The table below lists the formation energy and lattice parameter a of 19 crystals with the Heusler structure. I calculated all values with MACE-MPA-0 in MACE.

```
crystal  formation energy (eV/atom)  a (Å)
Sr2AuAs                     -0.9641   7.68
GdLuIn2                     -0.4493   7.51
Li2LaAl                     -0.1845   6.96
TbGaAg2                     -0.3289   6.86
NaLi2Sb                     -0.5757   6.84
Ca2AuN                      -0.2680   6.84
Mg2MnIn                      0.1495   6.84
Ag2AuSn                     -0.0082   6.79
YZn2Cu                      -0.2293   6.56
ZrCu2Au                     -0.2653   6.32
ZrCo2Sn                     -0.3715   6.26
Ti2RuOs                     -0.7396   6.17
LiMnPd2                     -0.3811   6.13
V2FeW                       -0.0614   5.98
Al2CoIr                     -0.7792   5.90
Fe2CoRh                     -0.0259   5.89
Al2NiCu                     -0.4300   5.84
MnAlCo2                     -0.3832   5.72
Co2NiGe                     -0.0903   5.66
```

I find no clear connection between lattice parameter a and formation energy among these crystals. V2FeW and Al2CoIr have nearly the same lattice parameter a (5.98 Å and 5.90 Å) but clearly different formation energies (-0.0614 eV/atom and -0.7792 eV/atom).